## Formation energy and density for crystals of space group Cm

For 8 crystals of space group Cm we ran r2SCAN calculations in the unnamed code. The table shows the resulting formation energy and density.

```
crystal       formation energy (eV/atom)  density (g/cm³)
Ge2Pb3C                            0.714            7.915
HfSi2Ge3                           0.151            6.061
V2Mo2Si7Ge                        -0.378            5.902
CdCu2SnSe3S                       -0.474            5.501
Si4GeSn2C5                         0.229            4.891
NbMoSi3C5                          0.165            4.752
Si5Sn2Pb                           0.228            4.735
Al2B4Sb2AsP3                      -0.065            4.099
```

Among these crystals, Ge2Pb3C has the highest density (7.915 g/cm³) and Al2B4Sb2AsP3 the lowest (4.099 g/cm³). Sorting by formation energy does not bring any clear order into density for this set. Averaged over the 4 crystals that contain germanium, the density is 6.192 g/cm³, compared with 4.772 g/cm³ for the rest.